Below are the lattice parameter c and maximum zone-centre phonon frequency without LO shift of 7 crystals of space group R-3c, obtained from rev-vdW-DF2 calculations in VASP 6.6.1.

\begin{tabular}{lrr}
\hline
crystal & c (Å) & max. phonon at Γ, no LO shift (cm⁻¹) \\
\hline
B2Te3 & 22.511 & 654.0 \\
B2Se3 & 21.481 & 740.7 \\
B2S3 & 20.597 & 851.0 \\
InB2N3 & 19.171 & 1127.3 \\
ScB2N3 & 17.505 & 1174.4 \\
AlB2N3 & 19.424 & 1180.9 \\
B2O3 & 17.963 & 1261.5 \\
\hline
\end{tabular}

- At the top of the maximum zone-centre phonon frequency without LO shift scale stands B2O3 with 1261.5 cm⁻¹, at the bottom B2Te3 with 654.0 cm⁻¹.
- Crystals with a larger lattice parameter c tend to have a lower maximum zone-centre phonon frequency without LO shift.
- AlB2N3 is an exception: its lattice parameter c is larger than that of InB2N3 (19.424 Å against 19.171 Å), yet its maximum zone-centre phonon frequency without LO shift is higher (1180.9 cm⁻¹ against 1127.3 cm⁻¹).
- A mean maximum zone-centre phonon frequency without LO shift of 1160.9 cm⁻¹ is found for the 3 crystals that contain nitrogen, compared with 876.8 cm⁻¹ for all others.